**Computed minimum optical phonon frequency, formation energy and maximum zone-centre phonon frequency without LO shift for crystals that contain aluminium**

Take 9 crystals that contain aluminium. Their minimum optical phonon frequency, formation energy and maximum zone-centre phonon frequency without LO shift, as listed below, were obtained from PET-MAD-S 1.6+D3(BJ) calculations in UPET. One column is different. The mean atomic mass comes from the formula, not from the calculations.

| crystal | structure | min. optical phonon at Γ (cm⁻¹) | formation energy (eV/atom) | mean atomic mass (u) | max. phonon at Γ, no LO shift (cm⁻¹) |
|---|---|---|---|---|---|
| AlB5Sb6 | Amm2 | -157 | 0.8417 | 67.63 | 802.17 |
| Al2GaIn2P5 | R3m | 44 | -0.5032 | 50.82 | 461.60 |
| InAlN2 | P4/mmm | -132 | -0.5039 | 42.45 | 676.19 |
| Al4As3P | Pmm2 | 89 | -0.6237 | 45.46 | 420.43 |
| Al2CS | P3m1 | 153 | -0.6270 | 24.51 | 749.24 |
| Al8Te2Se3S3 | P3m1 | 11 | -0.7617 | 50.26 | 454.48 |
| Al5AsN4 | I-4 | 212 | -1.2216 | 26.59 | 673.58 |
| ScAl2InN4 | R3m | 135 | -1.2419 | 33.72 | 755.38 |
| Y3Al5N8 | Cmm2 | -150 | -1.4977 | 32.11 | 745.19 |

The minimum optical phonon frequency and the maximum zone-centre phonon frequency without LO shift do not track each other here. Knowing one tells you little about the other. Now split the table. 4 crystals contain nitrogen. Their mean maximum zone-centre phonon frequency without LO shift is 712.59 cm⁻¹. The others average 577.58 cm⁻¹. In the table, AlB5Sb6 has the highest maximum zone-centre phonon frequency without LO shift. That value is 802.17 cm⁻¹. At the other end sits Al4As3P, with 420.43 cm⁻¹.

Here is how to read a minus sign in this table. It marks an imaginary phonon frequency. An imaginary frequency means the structure is not stable in this form.